**Calculated densities of states near the Fermi level for crystals that contain silicon**

For 11 crystals that contain silicon, densities of states near the Fermi level were computed using PBEsol in CP2K 2026.2, and the results are collected below. The crystal structures were relaxed beforehand with r2SCAN. No calculation lies behind the mean atomic mass. It is fixed by the composition in the formula.

| crystal | mean atomic mass (u) | DOS within 0.2 eV of the Fermi level (states/eV per atom) |
|---|---|---|
| LuPt2Si2 (I4/mmm) | 124.26 | 0.58 |
| PtW2Si3 (Cm) | 107.84 | 0.46 |
| Ni2Pt2SiGe3 (Pm) | 94.19 | 0.37 |
| Nb2PtSi2 (Immm) | 87.41 | 0.35 |
| Ni2PtIrSi4 (Pm) | 77.13 | 0.28 |
| Zr2Ru3MoSi3 (Amm2) | 73.98 | 0.58 |
| HfCo2NiSi4 (Pm) | 58.42 | 0.56 |
| Ti4Si3Ge (Fmmm) | 43.54 | 0.60 |
| Co2NiSi6 (P-3m1) | 38.34 | 0.23 |
| TiSi (Pnma) | 37.98 | 0.31 |
| Ti2NiSi6 (I4/mmm) | 35.88 | 0.45 |

Within this set, the mean atomic mass cannot be read off from the density of states near the Fermi level. Between Co2NiSi6 (0.23 states/eV per atom) and Ti4Si3Ge (0.60 states/eV per atom) lies the whole spread of density of states near the Fermi level in this table. Calculations of this kind do not show whether all of these crystals can be made. Some exist only on paper.